The table lists 14 zinc-doped crystals with their change in volume per atom, distance to the site's neighbours, density of states near the Fermi level and substitution energy, calculated with r2SCAN+SOC in the unnamed code.

| crystal | crystal structure | defect | change in volume (%) | mean distance to neighbours (Å) | DOS within 0.4 eV of the Fermi level (states/eV per atom) | substitution energy (eV) |
|---|---|---|---|---|---|---|
| AlCo | CsCl type | Zn-doped, cell of 32 atoms | 0.03 | 2.4617 | 0.38 | 1.1 |
| TiAlCu2 | Heusler | Zn-doped, cell of 32 atoms | −0.33 | 2.5898 | 0.40 | 0.4 |
| TiTaAl2 | P4/mmm | Zn-doped, cell of 32 atoms | −0.26 | 2.8380 | 0.57 | 0.5 |
| LiPd2Sn | Heusler | Zn-doped, cell of 32 atoms | 0.44 | 2.6747 | 0.38 | 0.4 |
| AlCo2Si2 | P-3m1 | Zn-doped, cell of 45 atoms | 0.05 | 2.3767 | 0.35 | 1.0 |
| Cu3Au | Cu3Au type | Zn-doped, cell of 32 atoms | −0.87 | 2.5885 | 0.30 | 0.1 |
| TaC | rock salt | Zn-doped, cell of 54 atoms | −0.13 | 2.2508 | 0.27 | 3.4 |
| Mg2TaPt3 | P4/mmm | Zn-doped, cell of 24 atoms | −0.82 | 2.7802 | 0.41 | 0.4 |
| AlPd | P2_13 | Zn-doped, cell of 32 atoms | 0.01 | 2.6335 | 0.29 | 1.0 |
| GaMo2C | P6_3/mmc | Zn-doped, cell of 32 atoms | −0.27 | 2.9088 | 0.54 | 0.3 |
| Al3Cu2 | P-3m1 | Zn-doped, cell of 30 atoms | −0.15 | 2.5030 | 0.23 | −0.1 |
| Nb | bcc | Zn-doped, cell of 32 atoms | −0.71 | 2.8327 | 1.29 | 0.0 |
| NbN | NiAs type | Zn-doped, cell of 36 atoms | −0.23 | 2.2506 | 0.25 | 3.4 |
| Nb4Al3 | P6/mmm | Zn-doped, cell of 28 atoms | −0.35 | 2.8059 | 0.73 | 0.2 |

Where the density of states near the Fermi level is higher, the distance to the site's neighbours is mostly larger too. Against the tendency, the distance to the site's neighbours of Zn-doped AlCo is smaller than that of Zn-doped AlPd (2.4617 Å against 2.6335 Å), although Zn-doped AlCo has the higher density of states near the Fermi level (0.38 states/eV per atom against 0.29 states/eV per atom). A further exception is found for Zn-doped AlCo2Si2 and Zn-doped Al3Cu2: Zn-doped AlCo2Si2 has the higher density of states near the Fermi level (0.35 states/eV per atom against 0.23 states/eV per atom), yet its distance to the site's neighbours is smaller than that of Zn-doped Al3Cu2 (2.3767 Å against 2.5030 Å). Of all entries, the density of states near the Fermi level is highest for Zn-doped Nb, at 1.29 states/eV per atom, and lowest for Zn-doped Al3Cu2, at 0.23 states/eV per atom. The defects are neutral, and their energies are for atoms exchanged with the pure elements.